For this part of the report, 7 crystals that contain silicon were calculated with optB86b-vdW in VASP, and their volume per atom and density are given in the table. The mean atomic mass followed from the formula and was therefore not one of the calculated results.

```
crystal   structure  mean atomic mass (u)  volume per atom (Å³)  density (g/cm³)
ZrSiC2       P6_3mc                    36                  13.3             4.47
Ti3MoSi8       C222                    39                  13.9             4.62
Sc2Si         P-62m                    39                  19.9             3.29
SiGe2C        P-6m2                    46                  21.5             3.57
ZrTiSi2        P2/m                    49                  16.2             5.01
SrZn2Si2      P-3m1                    55                  21.7             4.19
HfSiC2       P6_3mc                    58                  13.1             7.29
```

At the top end, the volume per atom of SrZn2Si2 was 21.7 Å³. At the bottom end was HfSiC2, with a volume per atom of 13.1 Å³. When the crystals were compared, those with a larger volume per atom mostly had a lower density.

This did not hold for ZrTiSi2 and ZrSiC2. The volume per atom of ZrTiSi2 was larger, 16.2 Å³ against 13.3 Å³, yet its density was higher, 5.01 g/cm³ against 4.47 g/cm³. The atoms of ZrTiSi2 were heavier on average than those of ZrSiC2 (49 u against 36 u), which made ZrTiSi2 denser even though it had more volume per atom. ZrSiC2 (13.3 Å³) and HfSiC2 (13.1 Å³) were nearly matched in volume per atom, but not in density, where ZrSiC2 had 4.47 g/cm³ and HfSiC2 had 7.29 g/cm³.